The following 13 films with (001) faces were calculated with LDA. The program was PySCF. The table shows their work function and density of states near the Fermi level. A prior relaxation with PBEsol provided the crystal structures.

```
crystal       crystal structure                     film  work function (eV)  DOS within 0.2 eV of the Fermi level (states/eV per atom)
HfN(001)              rock salt                   13.5 Å               2.944                                                       0.27
Ta(001)                     bcc                    4.9 Å               4.202                                                       0.76
In(001)                  I4/mmm                   13.6 Å               4.248                                                       0.43
Hf2Au(001)               I4/mmm                    5.8 Å               4.344                                                       2.08
SnBi(001)                     –  10 Å, Sn at the surface               4.371                                                       0.54
LaC2(001)                I4/mmm                    9.8 Å               4.439                                                       0.36
Co(001)                       –  10 Å, Co at the surface               4.509                                                       1.17
HfC(001)              rock salt                    6.9 Å               4.699                                                       0.17
WSi2(001)                I4/mmm                   15.6 Å               4.702                                                       0.42
W2MoSi6(001)               Fmmm                   13.6 Å               4.756                                                       0.41
PdSe2(001)                 Pa-3                    9.4 Å               4.951                                                       0.40
Re2Si(001)               I4/mmm                    9.5 Å               5.350                                                       0.90
Rh(001)                       –   9 Å, Rh at the surface               5.524                                                       1.47
```

No clear connection between the density of states near the Fermi level and the work function can be seen here. We may divide the table into two groups. The 3 crystals that contain hafnium have a mean work function of 3.996 eV. The others have one of 4.705 eV. At the top of the range lies Rh(001), with a work function of 5.524 eV. At the bottom lies HfN(001), with 2.944 eV.